### Zirconium-doped crystals that contain oxygen compared by change in volume per atom, distance to the site's neighbours and gap between filled and empty levels

Here we look at 15 zirconium-doped crystals that contain oxygen. For each one, the change in volume per atom, distance to the site's neighbours and gap between filled and empty levels were computed with PBE, using the unnamed code, and the results are collected in the table.

| crystal | crystal structure | defect | change in volume (%) | mean distance to neighbours (Å) | gap between filled and empty levels (eV) |
|---|---|---|---|---|---|
| Na3VO4 | I-42m | Zr-doped, cell of 32 atoms | 3.6 | 1.9729 | 0.0 |
| BaSrTi2O6 | P4mm | Zr-doped, cell of 30 atoms | 2.2 | 2.0904 | 1.9 |
| Sc2AlGaO6 | R3 | Zr-doped, cell of 40 atoms | 1.9 | 2.1339 | 0.0 |
| TiO2 | Pbca | Zr-doped, cell of 48 atoms | 1.5 | 2.0870 | 2.4 |
| Sc3GaO6 | R-3 | Zr-doped, cell of 40 atoms | 0.9 | 2.1281 | 0.0 |
| AlGaIn2O6 | P-6m2 | Zr-doped, cell of 30 atoms | 0.9 | 2.1639 | 0.0 |
| ScTaO4 | C2/c | Zr-doped, cell of 24 atoms | 0.3 | 2.2399 | 0.0 |
| HfSnO4 | I4_1/amd | Zr-doped, cell of 24 atoms | 0.3 | 2.2574 | 2.5 |
| HfGeO4 | I4_1/a | Zr-doped, cell of 24 atoms | 0.3 | 2.2218 | 4.0 |
| HfO2 | P2_1/c | Zr-doped, cell of 24 atoms | 0.2 | 2.1721 | 3.9 |
| YScTa2O8 | P2 | Zr-doped, cell of 48 atoms | 0.2 | 2.1551 | 0.0 |
| LuYAl2O6 | Imm2 | Zr-doped, cell of 40 atoms | -0.1 | 2.2404 | 0.4 |
| Y2Si2O7 | P2_1/m | Zr-doped, cell of 44 atoms | -0.7 | 2.3177 | 0.6 |
| LaYTa2O8 | C2 | Zr-doped, cell of 48 atoms | -1.1 | 2.3297 | 0.1 |
| La4Ti3O12 | R-3 | Zr-doped, cell of 38 atoms | -1.4 | 2.1553 | 0.0 |

In this table, change in volume per atom and distance to the site's neighbours tend to pull against each other, with a larger change in volume per atom in most cases pairing with a smaller distance to the site's neighbours. Not every pair follows this rule. Zr-doped HfSnO4 has a larger change in volume per atom than Zr-doped La4Ti3O12 (0.3 % against -1.4 %), yet its distance to the site's neighbours is larger: 2.2574 Å against 2.1553 Å.